## Results of a calculation of mean nearest-neighbour distance and density for crystals that contain oxygen

We calculated the mean nearest-neighbour distance and density of 6 crystals that contain oxygen with PET-MAD-S 1.6 as implemented in UPET 0.3.1, and the table that follows reports the values obtained. Unlike the other columns, the mean atomic mass was not calculated but derived from the formula of each crystal.

<table>
<tr><th>crystal</th><th>structure</th><th>mean nearest-neighbour distance (Å)</th><th>mean atomic mass (u)</th><th>density (g/cm³)</th></tr>
<tr><td>AlHgO2</td><td>R-3m</td><td>2.138</td><td>64.89</td><td>9.4</td></tr>
<tr><td>HfGe3O8</td><td>Immm</td><td>1.903</td><td>43.70</td><td>7.1</td></tr>
<tr><td>LiLaSO</td><td>P4/nmm</td><td>2.413</td><td>48.48</td><td>4.6</td></tr>
<tr><td>Ba3Si6N2O12</td><td>P-3</td><td>1.771</td><td>34.80</td><td>4.2</td></tr>
<tr><td>MgSiSnO5</td><td>Amm2</td><td>1.863</td><td>31.39</td><td>4.7</td></tr>
<tr><td>ZrTiPb2O6</td><td>I4mm</td><td>2.045</td><td>64.95</td><td>8.0</td></tr>
</table>

Within the table, AlHgO2 has the highest density, at 9.4 g/cm³, while Ba3Si6N2O12 has the lowest, at 4.2 g/cm³. A general tendency emerges from the data, in that a higher density is usually found in crystals with a higher mean atomic mass. One pair that departs from this trend is LiLaSO and HfGe3O8. Although the mean atomic mass of LiLaSO is higher (48.48 u compared with 43.70 u), its density of 4.6 g/cm³ is lower than the 7.1 g/cm³ found for HfGe3O8. Even with its heavier atoms, LiLaSO ends up less dense than HfGe3O8. The volume per atom of LiLaSO is 17.644 Å³, compared with 10.161 Å³ for HfGe3O8, and as density equals mean atomic mass divided by volume per atom, this explains the difference.